The minimum direct gap and ionisation energy given here for 9 films with (001) faces are results of HSE06 calculations run in the unnamed code. Structure relaxation had been done separately with PBE.

```json
[
  {"crystal": "CO2(001)", "crystal structure": "P4_12_12", "film": "9.9 Å", "minimum direct gap (eV)": 7.8, "ionisation energy (eV)": 10.6},
  {"crystal": "Zr3HfO8(001)", "crystal structure": "Immm", "film": "10.4 Å", "minimum direct gap (eV)": 4.3, "ionisation energy (eV)": 8.0},
  {"crystal": "Rb3B3H8F4(001)", "crystal structure": "–", "film": "10 Å, F at the surface", "minimum direct gap (eV)": 6.8, "ionisation energy (eV)": 7.4},
  {"crystal": "RbF(001)", "crystal structure": "rock salt", "film": "17.2 Å", "minimum direct gap (eV)": 6.5, "ionisation energy (eV)": 7.1},
  {"crystal": "In2WO6(001)", "crystal structure": "P4_2/mnm", "film": "14.5 Å", "minimum direct gap (eV)": 2.7, "ionisation energy (eV)": 5.6},
  {"crystal": "Mg2ZnO3(001)", "crystal structure": "Immm", "film": "9.1 Å", "minimum direct gap (eV)": 2.8, "ionisation energy (eV)": 5.3},
  {"crystal": "RbBiO2(001)", "crystal structure": "C2/c", "film": "5.0 Å", "minimum direct gap (eV)": 3.5, "ionisation energy (eV)": 5.1},
  {"crystal": "Si(001)", "crystal structure": "Ia-3", "film": "13.3 Å, H-capped", "minimum direct gap (eV)": 0.5, "ionisation energy (eV)": 4.6},
  {"crystal": "SrCaSi(001)", "crystal structure": "Pnma", "film": "9.1 Å", "minimum direct gap (eV)": 0.6, "ionisation energy (eV)": 2.6}
]
```

The ionisation energy and the minimum direct gap tend to rise together across the table. In2WO6(001) has a higher ionisation energy than RbBiO2(001), 5.6 eV against 5.1 eV. Its minimum direct gap is nevertheless smaller, 2.7 eV against 3.5 eV.